A table of crystals of four elements and their density and mean nearest-neighbour distance

We calculated the density and mean nearest-neighbour distance of 20 crystals of four elements. The method was r2SCAN, and the program was the unnamed code. The results fill the table below. Unlike the other values, the mean atomic mass is fixed by the formula alone.

```
crystal     structure  density (g/cm³)  mean atomic mass (u)  mean nearest-neighbour distance (Å)
ZrWSi2Ge2        Amm2              8.4                  79.4                                2.733
Ba3ZrSn2O9      P-3m1              6.8                  59.0                                2.240
HfNbCN           P2/m             10.7                  74.4                                2.244
Si14Ge4SnC         P1              3.4                  40.7                                2.256
ZrHf3Mo2N6         R3             11.0                  75.2                                2.242
AlGa3SbP3        Pmm2              4.2                  56.4                                2.414
LaMg2TaO6      P4/mmm              5.0                  46.4                                2.205
Li2HgSiSe4        I-4              4.7                  69.8                                2.402
SrHfAl2O6       I-42m              6.8                  41.6                                1.976
GaTlCu2S4       I-42m              5.4                  66.2                                2.336
TiTaAl5Mo      P4/mmm              6.1                  57.5                                2.764
ZrSi3Ge5Pb       Imm2              5.0                  74.6                                2.476
SrPtS2O          Cmcm              6.1                  72.6                                2.386
La3Mo2N3O4      I-4m2              7.3                  59.6                                2.147
BaHf2PbO6      P4/mmm              9.2                  79.8                                2.249
Al3GaP2N2        P3m1              3.3                  30.1                                2.063
ZrTi2NbSi8         Cm              4.7                  42.0                                2.513
InBiSbAs          R3m              7.8                 130.1                                2.971
Sn3PbSeS3        Immm              6.0                  92.3                                2.933
Pb5Te2Se2S        R3m              8.0                 148.1                                3.104
```

Sort the crystals by density, and the mean atomic mass mostly climbs along with it. Not every crystal fits. SrHfAl2O6 has a higher density than Li2HgSiSe4, 6.8 g/cm³ against 4.7 g/cm³. Yet its mean atomic mass is lower, 41.6 u against 69.8 u. Li2HgSiSe4 has the heavier atoms, but it is still less dense than SrHfAl2O6. Density is the mean atomic mass over the volume per atom. The volume per atom of Li2HgSiSe4 is 24.416 Å³, and that of SrHfAl2O6 is 10.105 Å³. The larger volume decides the matter. Whether all of these crystals can be made is a separate question. These calculations do not answer it. Some of the crystals are known only on paper.